**Tabulated bulk modulus and mean nearest-neighbour distance of crystals of space group Cm**

The table below lists the bulk modulus and mean nearest-neighbour distance of 14 crystals of space group Cm, as calculated with PET-MAD-S 1.6 in UPET 0.3.1.

| crystal | bulk modulus (GPa) | mean nearest-neighbour distance (Å) |
|---|---|---|
| W2MoN3 | 321.11 | 2.1591 |
| TaNb3N5 | 259.88 | 2.1057 |
| VW3Si6Ge2 | 187.90 | 2.5849 |
| Si2Ge3C5 | 185.12 | 1.8195 |
| AlGa3PN3 | 151.86 | 1.9928 |
| Si3Ge3PbC | 85.98 | 2.1559 |
| Al2In6SbAsP6 | 63.26 | 2.4685 |
| GaIn5As3P3 | 60.84 | 2.5247 |
| Mg5Zn3Se4S4 | 56.45 | 2.4421 |
| Pt6Te5S | 53.68 | 2.5275 |
| Mg6Se5S | 48.88 | 2.5368 |
| Al3Ga2InSb6 | 48.38 | 2.6755 |
| Cd6TeSe5 | 45.39 | 2.6693 |
| Mg7Te5SeS | 39.08 | 2.6576 |

At 321.11 GPa, the bulk modulus of W2MoN3 is the highest in this set. That of Mg7Te5SeS, at 39.08 GPa, is the lowest. A tendency is apparent: where the bulk modulus is higher, the mean nearest-neighbour distance is usually smaller. One exception is VW3Si6Ge2, compared with Mg5Zn3Se4S4. Although the bulk modulus of VW3Si6Ge2 is higher (187.90 GPa against 56.45 GPa), its mean nearest-neighbour distance (2.5849 Å) is larger than that of Mg5Zn3Se4S4 (2.4421 Å). For VW3Si6Ge2 and Si2Ge3C5, the bulk modulus differs only slightly (187.90 GPa against 185.12 GPa), whereas the mean nearest-neighbour distance differs markedly (2.5849 Å against 1.8195 Å).